Shear modulus, maximum zone-centre phonon frequency without LO shift, minimum optical phonon frequency and mean nearest-neighbour distance computed for crystals of three elements

The table listed the shear modulus, maximum zone-centre phonon frequency without LO shift, minimum optical phonon frequency and mean nearest-neighbour distance of 6 crystals of three elements, calculated with PBE in the unnamed code.

```
crystal,structure,shear modulus (GPa),"max. phonon at Γ, no LO shift (cm⁻¹)",min. optical phonon at Γ (cm⁻¹),mean nearest-neighbour distance (Å)
SrAg2Hg,Cmcm,13.7,130.13,39.53,2.9866
Ga2HgTe4,I-4,15.3,201.75,40.59,2.7027
Al4CuIr,R-3m,43.8,306.65,88.37,2.5304
Ti5SnN6,C2/m,149.2,571.01,126.45,2.1329
YGaO3,R32,58.5,606.14,121.60,2.0878
Hf3Ge3N8,P-6,38.5,839.44,67.41,1.9206
```

Ti5SnN6 showed the highest shear modulus in the table (149.2 GPa), while the lowest shear modulus, 13.7 GPa, was found for SrAg2Hg. Ordered by minimum optical phonon frequency, the crystals fell in exactly the same sequence as when ordered by shear modulus.